Calculated quantities: elastic constant C13, Debye temperature and lattice parameter c. Set: 8 crystals of space group P4/nmm that contain nitrogen. Method: PET-OMAD-S. Program: UPET 0.3.1.

```
crystal  C13 (GPa)  elastic Debye temperature (K)  c (Å)
ZrWN           108                            298   9.32
YInN2          110                            526   9.29
RuWN           190                            448   8.89
InAlN2         122                            653   8.76
TiWN           131                            427   7.92
VRuN           175                            629   7.79
VWN            148                            490   7.37
ZrVN           107                            600   7.33
```

Sorting the entries by elastic constant C13 does not produce any recognizable order in lattice parameter c.